## Data brief on crystals with the fluorite structure: density and mean nearest-neighbour distance

I ran CHGNet 0.3.0 calculations in the chgnet package on 14 crystals with the fluorite structure, and the table below collects their density and mean nearest-neighbour distance. Unlike the other columns, the mean atomic mass follows from the formula alone.

```
crystal,density (g/cm³),mean atomic mass (u),mean nearest-neighbour distance (Å)
CaCl2,2.39,37,2.92
CaBr2,3.64,67,3.10
TiH2,3.84,17,1.91
TiF2,4.08,29,2.25
SrF2,4.15,42,2.54
CoSi2,4.96,38,2.32
ZrH2,5.53,31,2.09
RuSi2,5.53,52,2.49
CdF2,6.02,50,2.38
GaSn2,6.18,102,2.99
PbF2,7.53,82,2.60
HgF2,8.87,80,2.44
PtSn2,10.38,144,2.82
IrSn2,10.79,143,2.78
```

CaBr2 has the largest mean nearest-neighbour distance here (3.10 Å), while TiH2 has the smallest (1.91 Å). On the whole, the mean atomic mass follows the mean nearest-neighbour distance: a larger mean nearest-neighbour distance mostly comes with a higher mean atomic mass. Compare CaCl2 with HgF2: CaCl2 has the larger mean nearest-neighbour distance (2.92 Å versus 2.44 Å), but a mean atomic mass (37 u) that is lower than that of HgF2 (80 u).